The band gap and density of 10 crystals that contain germanium are given in the table below. None of these values is measured: each was calculated with rVV10 in the unnamed code.

\begin{tabular}{lrr}
\hline
crystal & band gap (eV) & density (g/cm³) \\
\hline
GeBi2Te4 (R3m) & 0.352 & 6.96 \\
GeBiSb3Te7 (P3m1) & 0.203 & 6.36 \\
GeSnSb4Te8 (C2/m) & 0.155 & 6.05 \\
V2Ge2Te5 (P3m1) & 0.000 & 5.92 \\
Ga3Ge2 (R-3m) & 0.000 & 5.81 \\
GeSnTeSe2 (R3m) & 0.000 & 5.73 \\
Ge2SnPbSe2S2 (Pm) & 0.836 & 5.63 \\
GeSn3 (P-4m2) & 0.000 & 5.24 \\
TiGeSnC (R3m) & 0.000 & 5.17 \\
Ge2SnPbS4 (Pm) & 1.089 & 5.15 \\
\hline
\end{tabular}

For these crystals, the band gap and the density seem to vary independently of each other.